Crystals of four elements compared by formation energy, volume per atom and band gap on the k-point mesh

Using PBE+U in VASP, formation energy, volume per atom and band gap on the k-point mesh were calculated for 7 crystals of four elements, and the table gives the results. Zero stands for any gap under 0.1 eV.

| crystal | formation energy (eV/atom) | volume per atom (Å³) | gap on the k-point mesh (eV) |
|---|---|---|---|
| SmEuZn2Co5 (R-3m) | -0.061 | 15.67 | 0.00 |
| CaCrRhO4 (P2_12_12_1) | -1.960 | 13.24 | 0.13 |
| Cr3Tl2Se6O18 (P1) | -1.444 | 16.61 | 0.26 |
| V2Tl2FeO8 (P4bm) | -1.811 | 17.98 | 0.61 |
| CsK2NiF6 (P-1) | -2.621 | 20.59 | 1.19 |
| TiAlFeO5 (Cmc2_1) | -2.889 | 11.12 | 2.21 |
| Na2Co2Si2O7 (Ama2) | -2.425 | 12.94 | 2.95 |

In most cases, the formation energy is lower where the band gap on the k-point mesh is larger. Cr3Tl2Se6O18 runs against this: its band gap on the k-point mesh is larger than that of CaCrRhO4 (0.26 eV against 0.13 eV), yet its formation energy, -1.444 eV/atom, is higher than the -1.960 eV/atom of CaCrRhO4.